The elastic constant C12, lattice parameter c and formation energy shown here for 9 crystals of space group P4/mmm that contain carbon were obtained by calculation, with r2SCAN as the method and VASP 6.6.1 as the program.

| crystal | C12 (GPa) | c (Å) | formation energy (eV/atom) |
|---|---|---|---|
| TiNbC2 | 174.64 | 4.4215 | -0.9047 |
| NbMoC2 | 262.24 | 4.4231 | -0.2973 |
| HfTiC2 | 137.76 | 4.4905 | -1.0425 |
| ZrMoC2 | 206.65 | 4.4909 | -0.4456 |
| HfTaC2 | 178.93 | 4.5273 | -0.9723 |
| ZrTiC2 | 130.66 | 4.5314 | -0.9509 |
| ZrTaC2 | 174.37 | 4.5588 | -0.9016 |
| ZrHfCN | 151.30 | 4.6115 | -1.6291 |
| ZrHfC2 | 129.39 | 4.6720 | -1.1213 |

No crystal in the table exceeds NbMoC2 in elastic constant C12, which reaches 262.24 GPa there, and none falls below ZrHfC2, at 129.39 GPa. On the whole, crystals with a higher elastic constant C12 also have a higher formation energy, though the pattern is not without exceptions. One exception is HfTaC2 compared with ZrTaC2. Although the elastic constant C12 of HfTaC2 is higher, at 178.93 GPa against 174.37 GPa, its formation energy of -0.9723 eV/atom is lower than the -0.9016 eV/atom of ZrTaC2.